This brief records the density of states near the Fermi level and maximum atomic spin moment calculated for 6 sheets that contain vanadium. All values came from LDA calculations run in FLEUR. Before these calculations, the structures were relaxed with PBE+D3(BJ).

```
crystal                form  DOS within 0.2 eV of the Fermi level (states/eV per atom)  max. spin moment of an atom (μB)
VS2      parallel, S over V                                                       0.94                              0.00
VTe2               5 layers                                                       0.87                              0.00
VSe2               3 layers                                                       0.77                              0.00
VTeSe          single layer                                                       0.72                              0.64
VInSe4         single layer                                                       0.65                              0.00
HfVS4              2 layers                                                       0.60                              0.67
```

The highest density of states near the Fermi level in the table belonged to VS2 (0.94 states/eV per atom), the lowest to HfVS4 (0.60 states/eV per atom). Where the density of states near the Fermi level was higher, the maximum atomic spin moment was usually smaller. VTeSe (density of states near the Fermi level 0.72 states/eV per atom, maximum atomic spin moment 0.64 μB) and VInSe4 (density of states near the Fermi level 0.65 states/eV per atom, maximum atomic spin moment 0.00 μB) did not fit: the crystal with the higher density of states near the Fermi level had the larger maximum atomic spin moment.